With r2SCAN in the unnamed plane-wave code, the mean nearest-neighbour distance, estimated Vickers hardness and longitudinal speed of sound were calculated for 7 crystals that contain tin, and the table collects the results.

| crystal | mean nearest-neighbour distance (Å) | estimated Vickers hardness (GPa) | longitudinal speed of sound (km/s) |
|---|---|---|---|
| Si7SnC8 (F-43m) | 1.90 | 27 | 10.730 |
| Si7Sn (Pm) | 2.38 | 9 | 7.410 |
| Si5Sn (P3m1) | 2.39 | 9 | 7.031 |
| Si6GeSn (Cm) | 2.39 | 9 | 6.935 |
| Ge2SnN4 (I-42d) | 1.88 | 12 | 6.646 |
| Si4GeSn (P3m1) | 2.41 | 8 | 6.430 |
| GeSn (wurtzite) | 2.65 | 5 | 4.319 |

Of the crystals listed, GeSn has the largest mean nearest-neighbour distance, at 2.65 Å, and Ge2SnN4 the smallest mean nearest-neighbour distance, at 1.88 Å. The estimated Vickers hardness and the mean nearest-neighbour distance tend to move in opposite directions across the table. An exception is Si7SnC8: its estimated Vickers hardness is higher than that of Ge2SnN4 (27 GPa against 12 GPa), yet its mean nearest-neighbour distance is larger (1.90 Å against 1.88 Å).